### Results for crystals of space group P4/mmm: density of states near the Fermi level, degree of spin polarisation near the Fermi level and formation energy

The table below contains 9 crystals of space group P4/mmm, together with their density of states near the Fermi level, degree of spin polarisation near the Fermi level and formation energy as calculated in SIESTA 5.4.2 with PBE.

```
crystal   DOS within 0.2 eV of the Fermi level (states/eV per atom)  degree of spin polarisation (%)  formation energy (eV/atom)
FePdIr6                                                       1.333                             28.3                        0.06
FeAuIr6                                                       1.264                             27.4                        0.17
MnFePd2                                                       1.055                             71.5                       -0.12
Nb2MnFe                                                       0.775                             51.4                       -0.08
LiFePt2                                                       0.720                             63.6                       -0.39
HfVN2                                                         0.692                             55.0                       -1.54
Fe2PdPt                                                       0.661                             52.4                       -0.18
Y2MnFeO6                                                      0.287                             44.5                       -2.38
Y2AlFeO6                                                      0.246                             57.7                       -2.75
```

The highest formation energy in the table belongs to FeAuIr6, at 0.17 eV/atom, and the lowest to Y2AlFeO6, at -2.75 eV/atom. The density of states near the Fermi level broadly follows the formation energy: where the formation energy is higher, the density of states near the Fermi level is mostly higher too. The tendency does not hold for every pair. For FeAuIr6, the formation energy is higher than for FePdIr6 (0.17 eV/atom and 0.06 eV/atom), but the density of states near the Fermi level is lower (1.264 states/eV per atom and 1.333 states/eV per atom). Averaged over the 3 crystals that contain palladium, the formation energy is -0.08 eV/atom. For the remaining crystals the mean is -1.16 eV/atom.